These are my revPBE+D3(BJ) results from CP2K 2026.2 for 7 crystals of space group R3, listing the band gap, mean nearest-neighbour distance, lattice parameter c and density of each.

| crystal | band gap (eV) | mean nearest-neighbour distance (Å) | c (Å) | density (g/cm³) |
|---|---|---|---|---|
| AlGa2InS6 | 1.151 | 2.383 | 16.5699 | 4.253 |
| Mg2GeSnO6 | 3.006 | 1.969 | 13.8985 | 5.192 |
| Al2GaInO6 | 3.141 | 1.913 | 13.6198 | 5.607 |
| AlGa2InSe6 | 0.000 | 2.528 | 17.5633 | 5.714 |
| AlGa2InO6 | 2.521 | 1.942 | 13.4950 | 6.113 |
| AlGaIn2O6 | 2.035 | 1.967 | 13.6065 | 6.483 |
| LuAl2GaO6 | 3.920 | 1.919 | 13.6631 | 6.547 |

Crystals with a larger mean nearest-neighbour distance mostly have a smaller band gap, though not in every case. I'd point to Mg2GeSnO6 and AlGa2InO6 as one exception. The mean nearest-neighbour distance is 1.969 Å for Mg2GeSnO6 and 1.942 Å for AlGa2InO6, while the band gap is 3.006 eV for Mg2GeSnO6 and 2.521 eV for AlGa2InO6, so the band gap of Mg2GeSnO6 is larger despite its larger mean nearest-neighbour distance. Going down the group (AlGa2InO6 2.521 eV, AlGa2InS6 1.151 eV, AlGa2InSe6 0.000 eV), the band gap falls at every step.